Data set: minimum direct gap, density and volume per atom of crystals that contain oxygen

We calculate the minimum direct gap, density and volume per atom of 13 crystals that contain oxygen with optB88-vdW, running CP2K 2026.2, and collect the results in this table. The calculations do not produce the mean atomic mass. We compute it from the formula.

```
crystal     structure  mean atomic mass (u)  minimum direct gap (eV)  density (g/cm³)  volume per atom (Å³)
Mg5ZnO6         P-6m2                    24                      2.7             3.37                11.609
SiO2        CdI2 type                    20                      6.0             3.59                 9.256
CaSnB2O6          R-3                    28                      4.0             4.06                11.292
ZrTi3O8          C222                    30                      2.2             4.07                12.346
TiSi3O8          C2/m                    22                      1.7             4.17                 8.634
Mg2GeO4        spinel                    26                      3.1             4.21                10.436
ZrTiO4       P2_12_12                    34                      2.7             4.85                11.583
RbLaO2           R-3m                    64                      3.4             5.34                19.943
BaCaZrHfO6       Pmmm                    54                      3.4             6.27                14.389
GaInO3            R3c                    47                      1.4             6.70                11.532
RbLuO2           R-3m                    73                      3.5             7.42                16.353
LuBi2ClO4      P4/mmm                    87                      1.4             8.42                17.072
Hf3SnO8          Immm                    65                      2.5             8.62                12.562
```

The volume per atom ranges from 8.634 Å³ for TiSi3O8 to 19.943 Å³ for RbLaO2. As a rule, though not without exceptions, the mean atomic mass is higher where the volume per atom is larger. The tendency does not hold for Mg5ZnO6 and CaSnB2O6. Although Mg5ZnO6 has a larger volume per atom (11.609 Å³, against 11.292 Å³ for CaSnB2O6), its mean atomic mass of 24 u is lower than the 28 u of CaSnB2O6. ZrTi3O8 also breaks the tendency: its volume per atom of 12.346 Å³ is larger than the 11.532 Å³ of GaInO3, yet its mean atomic mass of 30 u is lower than the 47 u of GaInO3.